### Tabulated density and mean nearest-neighbour distance for crystals of space group Pn-3m

Each of the 7 crystals of space group Pn-3m in the table has been treated with PET-OMAD-S+D3(BJ) in UPET, and the density and mean nearest-neighbour distance given there are the results of these calculations.

<table>
<tr><th>crystal</th><th>density (g/cm³)</th><th>mean nearest-neighbour distance (Å)</th></tr>
<tr><td>Cu2O</td><td>6.48</td><td>1.813</td></tr>
<tr><td>Au2O</td><td>13.63</td><td>2.009</td></tr>
<tr><td>Ag2O</td><td>7.60</td><td>2.019</td></tr>
<tr><td>Cu2S</td><td>4.72</td><td>2.087</td></tr>
<tr><td>Na2O</td><td>1.71</td><td>2.139</td></tr>
<tr><td>Cu2Se</td><td>5.21</td><td>2.201</td></tr>
<tr><td>Mg3P2</td><td>2.18</td><td>2.555</td></tr>
</table>

A higher density generally goes along with a smaller mean nearest-neighbour distance in this table. A comparison of Au2O with Cu2O runs the other way. With 13.63 g/cm³ against 6.48 g/cm³, the density of Au2O is higher, while its mean nearest-neighbour distance, 2.009 Å against 1.813 Å, is larger.